Calculated values of the density and volume per atom follow for 7 crystals of space group R-3m that contain germanium. The method is PBE, and the program is the unnamed code. Unlike the other columns, the mean atomic mass is fixed by the chemical formula.

| crystal | density (g/cm³) | volume per atom (Å³) | mean atomic mass (u) |
|---|---|---|---|
| Ge4P | 4.8 | 22.4 | 64 |
| TiGe | 6.1 | 16.4 | 60 |
| Ge2SbO3 | 4.8 | 18.1 | 53 |
| SiGe3 | 4.5 | 22.9 | 61 |
| GeSnTe2 | 6.2 | 30.0 | 112 |
| Be3GeF2 | 3.3 | 11.5 | 23 |
| Ge7I | 5.1 | 25.8 | 79 |

Crystals with a larger volume per atom mostly have a higher mean atomic mass as well. Compare Ge2SbO3 with TiGe: the volume per atom is 18.1 Å³ and 16.4 Å³, so Ge2SbO3 has the larger volume per atom. The mean atomic mass of Ge2SbO3 (53 u) is nevertheless lower than that of TiGe (60 u). Highest value of volume per atom: GeSnTe2, 30.0 Å³. Lowest value: Be3GeF2, 11.5 Å³.